## Calculated elastic constants C12 of crystals of space group P4/mmm

For 17 crystals of space group P4/mmm, the elastic constants C12 were calculated with SevenNet-l3i5. The calculations were run in SevenNet, and the results are collected in the table. Mean atomic masses are taken from the formulas and are not results of the calculations.

```
crystal     C12 (GPa)  mean atomic mass (u)
Ni9PdPt2          168                    85
Co9PdPt2          149                    86
Ni5Pd2Pt          123                    88
MnNi3N            123                    49
ScVZn2            113                    57
ScGaN2            106                    36
TaCo2Cu           102                    91
TiNbPb2O6          98                    65
TiCo2RuSi8         92                    41
Cs2TaNbO6          91                    64
Ba3HfSn2O9         78                    65
RbLaZr2O6          73                    50
Ba2ScSbO6          71                    54
Ca3MnO4            70                    30
Ca3ZnO4            61                    31
SrSiB12            50                    18
Al2GaF9            40                    25
```

In general, the elastic constant C12 is higher where the mean atomic mass is higher. Ba3HfSn2O9 and MnNi3N go against this. Although the mean atomic mass of Ba3HfSn2O9 (65 u) is higher than that of MnNi3N (49 u), a lower elastic constant C12 is obtained for Ba3HfSn2O9: 78 GPa against 123 GPa. Another exception is given by Cs2TaNbO6 and ScGaN2. The higher mean atomic mass is found for Cs2TaNbO6 (64 u against 36 u), but its elastic constant C12 of 91 GPa is lower than the 106 GPa of ScGaN2. Among the listed crystals, 3 contain palladium. Their mean elastic constant C12 is 147 GPa, against 83 GPa for the others.